# Crystals of three elements: calculated band gaps

For 6 crystals of three elements, the band gaps were calculated with PBEsol using GPAW 26.7.0, and the results are collected in the following table. The crystal structures were not relaxed with the method used for the properties but, in a preceding step, with PBE. The mean atomic mass listed in the table is obtained from the formula, not from the calculations.

```
crystal,mean atomic mass (u),band gap (eV)
Ta2MoSe8 (Cmmm),99.06,0.0
VWO4 (Cmmm),49.80,0.0
Li3Zn3Cr2 (P4mm),40.12,0.0
GaInO3 (Cm),46.51,1.0
ScGaN2 (C2),35.67,1.4
Al3GaO6 (R32),24.67,4.6
```

Separating the table into the 3 crystals that contain gallium and the rest gives mean values of the band gap of 2.3 eV and 0.0 eV respectively. The band gap and the mean atomic mass broadly move in opposite directions. Where the band gap is larger, the mean atomic mass is usually lower. The trend does not hold for every pair. For GaInO3 the band gap is 1.0 eV, larger than the 0.0 eV of Li3Zn3Cr2, but the mean atomic mass of GaInO3 is 46.51 u, which is higher than the 40.12 u found for Li3Zn3Cr2.

Band gaps obtained with PBEsol generally fall below the measured values.